The table lists 8 point defects in crystals that contain zinc with their distance to the site's neighbours, maximum gap near the Fermi level and change in volume per atom. All values were calculated with PBE in the unnamed plane-wave code.

| crystal | crystal structure | defect | mean distance to neighbours (Å) | max. gap near the Fermi level (eV) | change in volume (%) |
|---|---|---|---|---|---|
| MgZn2O3 | P3m1 | Au-doped, cell of 36 atoms | 2.26 | 0.76 | 1.78 |
| Mg4ZnO5 | R-3m | Cl-doped, cell of 40 atoms | 2.41 | 2.58 | 4.97 |
| MgZn7O8 | Pm | H-doped, cell of 32 atoms | 2.09 | 1.50 | 0.92 |
| InGaZnO4 | R3m | F-doped, cell of 28 atoms | 2.33 | 0.83 | 2.35 |
| Mg2Zn3O5 | R-3m | Ag-doped, cell of 40 atoms | 2.28 | 0.56 | 1.85 |
| MgZnO2 | P-4m2 | In-doped, cell of 32 atoms | 2.13 | 1.56 | 2.81 |
| ZnS | P6_3mc | Cl-doped, cell of 36 atoms | 2.59 | 1.74 | 2.39 |
| ZnHg2Te3 | C2 | Ag-doped, cell of 24 atoms | 2.73 | 0.43 | -3.44 |

The maximum gap near the Fermi level and the change in volume per atom tend to rise together. Where the maximum gap near the Fermi level is larger, the change in volume per atom is mostly larger too. Against the trend, the change in volume per atom of H-doped MgZn7O8 is smaller than that of Ag-doped Mg2Zn3O5, at 0.92 % against 1.85 %. This holds although the maximum gap near the Fermi level of H-doped MgZn7O8 is larger, at 1.50 eV against 0.56 eV.

The largest change in volume per atom in the table belongs to Cl-doped Mg4ZnO5, at 4.97 %. The smallest belongs to Ag-doped ZnHg2Te3, at -3.44 %. Split the table by whether the crystals contain magnesium. The 5 that do have a mean change in volume per atom of 2.47 %. The others average 0.43 %.